Here we have 9 crystals that contain palladium. Their net spin moment per atom and Fermi velocity were computed with r2SCAN, using VASP. The structures used here had already been relaxed with PBEsol.

```
crystal          net moment per atom (μB)  mean Fermi velocity (×10⁵ m/s)
MnFeCoPd (P4mm)                     2.106                           3.440
FeCo2Pd (Pmmm)                      1.718                           3.209
Co3Pd (Pmmm)                        1.500                           3.545
FeCoPdPt (Pmmm)                     1.472                           5.101
CoPd (Pmmn)                         1.146                           3.480
CoNiPd (P3m1)                       0.982                           3.467
CoNi2Pd (P3m1)                      0.950                           2.840
CoNi2Pd (R3m)                       0.907                           3.268
AlFePdRh (Pmmm)                     0.906                           3.811
```

Sorting the table by Fermi velocity does not bring the net spin moment per atom into any clear order.